Bulk modulus and shear modulus of crystals of space group P4/mmm

Listed below are 10 crystals of space group P4/mmm with their bulk modulus and shear modulus, as computed with r2SCAN in GPAW. Values of the mean atomic mass were not calculated but follow from the composition stated in the formula.

| crystal | bulk modulus (GPa) | shear modulus (GPa) | mean atomic mass (u) |
|---|---|---|---|
| HgPbTe2 | 43 | 16 | 165.7 |
| Pt2SeS | 150 | 38 | 125.3 |
| CoRu2W | 314 | 169 | 111.2 |
| HfAl | 119 | 70 | 102.7 |
| MnIn2 | 54 | 33 | 94.9 |
| GeSnSe2 | 57 | 38 | 87.3 |
| Sr2CaAsBr3 | 34 | 22 | 75.7 |
| ZrAl | 110 | 61 | 59.1 |
| TiAl | 123 | 78 | 37.4 |
| NaLiCl2 | 32 | 21 | 25.2 |

The bulk modulus and the shear modulus tend to increase together across the table. Pt2SeS and HfAl are one exception. Pt2SeS has the higher bulk modulus of the two, 150 GPa compared with 119 GPa, while its shear modulus, 38 GPa, is lower than that of HfAl, 70 GPa.

The highest and lowest values of the bulk modulus are those of CoRu2W (314 GPa) and NaLiCl2 (32 GPa). For TiAl 123 GPa, ZrAl 110 GPa, HfAl 119 GPa, which differ only in one element taken from successive periods of the same group, the bulk modulus varies without a steady trend.